A look at the outward shift of the neighbours and defect formation energy of zinc vacancies

The table below lists the outward shift of the neighbours and defect formation energy of 7 zinc vacancies. I calculated all values with MACE-MPA-0 in MACE 0.3.16.

| crystal | crystal structure | defect | mean outward shift of neighbours (Å) | defect formation energy (eV) |
|---|---|---|---|---|
| Zn2InCuSe4 | I-42m | Zn vacancy, cell of 31 atoms | −0.12 | 1.79 |
| Zn4CdSeS4 | Imm2 | Zn vacancy (site 4 of 4), cell of 29 atoms | −0.03 | 3.48 |
| Zn2CdHgS4 | P3m1 | Zn vacancy (site 1 of 2), +2.4% biaxial strain in the (0001) plane, cell of 31 atoms | −0.02 | 3.04 |
| Zn3Cd2S5 | R3m | Zn vacancy (site 2 of 3), cell of 29 atoms | 0.08 | 3.62 |
| Zn4GeSnO8 | F-43m | Zn vacancy, cell of 27 atoms | 0.11 | 4.79 |
| ZnCdSnO4 | Imma | Zn vacancy, cell of 27 atoms | 0.14 | 4.73 |
| MgZnO2 | P3m1 | Zn vacancy, cell of 35 atoms | 0.22 | 4.13 |

I see a general tendency for the outward shift of the neighbours to be larger when the defect formation energy is higher. It is a tendency, not a law. The Zn vacancy in Zn4GeSnO8 and the Zn vacancy in MgZnO2 break the pattern. With 4.79 eV, the Zn vacancy in Zn4GeSnO8 has the higher defect formation energy (against 4.13 eV for the Zn vacancy in MgZnO2), while its outward shift of the neighbours of 0.11 Å is smaller than the 0.22 Å of the Zn vacancy in MgZnO2.

The defects carry no charge, and their energies refer to atoms exchanged with the pure elements.